In the table, 14 crystals of space group R3 that contain oxygen are listed together with their lattice parameter a, Young's modulus and maximum zone-centre phonon frequency without LO shift, obtained from SevenNet-l3i5 calculations performed in SevenNet.

| crystal | a (Å) | Young's modulus (GPa) | max. phonon at Γ, no LO shift (cm⁻¹) |
|---|---|---|---|
| MgZn3Cu2O6 | 5.68 | 58.6 | 491.1 |
| Fe2BiSbO6 | 5.55 | 104.6 | 695.5 |
| TiIn3O6 | 5.51 | 126.3 | 469.8 |
| ScTi2BiO6 | 5.45 | 103.8 | 497.8 |
| LuAlIn2O6 | 5.41 | 183.9 | 619.1 |
| AlIn3O6 | 5.39 | 187.7 | 614.0 |
| Lu2ScAlO6 | 5.36 | 197.7 | 627.1 |
| Fe2RuBiO6 | 5.36 | 108.4 | 545.7 |
| Zn2GePbO6 | 5.31 | 159.8 | 591.0 |
| Sc2AlInO6 | 5.29 | 208.3 | 643.5 |
| Sc3AlO6 | 5.24 | 217.0 | 645.0 |
| HfZn2GeO6 | 5.20 | 215.8 | 708.6 |
| Li2NbAsO6 | 5.11 | 88.7 | 717.1 |
| Al3InO6 | 5.00 | 269.5 | 693.5 |

Of the crystals listed, Li2NbAsO6 has the highest maximum zone-centre phonon frequency without LO shift, 717.1 cm⁻¹, and TiIn3O6 has the lowest maximum zone-centre phonon frequency without LO shift, 469.8 cm⁻¹. When the crystals are compared in pairs, the one with the larger lattice parameter a usually has the lower maximum zone-centre phonon frequency without LO shift. Compare Fe2BiSbO6 and Zn2GePbO6: the lattice parameter a is larger for Fe2BiSbO6 (5.55 Å against 5.31 Å), whereas the maximum zone-centre phonon frequency without LO shift of Fe2BiSbO6 is higher (695.5 cm⁻¹ against 591.0 cm⁻¹). This does not follow the tendency.